**Band gaps across crystals that contain hafnium**

Here are 7 crystals that contain hafnium with their band gaps. These values come from PBEsol calculations run in GPAW 26.7.0. The crystal structures were relaxed beforehand with r2SCAN, not with the method used for these values. The mean atomic mass column needs no calculation at all, since the formula fixes it.

```
crystal        structure  band gap (eV)  mean atomic mass (u)
HfNb3Si2C6          P3m1          0.000                    49
HfTa3Al2C2          P3m1          0.000                   100
NaLaHfTiO6         F-43m          2.390                    48
BaSr2Hf4PbO12     I4/mmm          3.492                    71
HfNbSi2O8             P2          0.000                    38
Hf3SnO8            P-43m          3.961                    65
BaSrHfSnO6          P4/n          4.042                    62
```

There is no clear trend linking mean atomic mass and band gap among the entries here.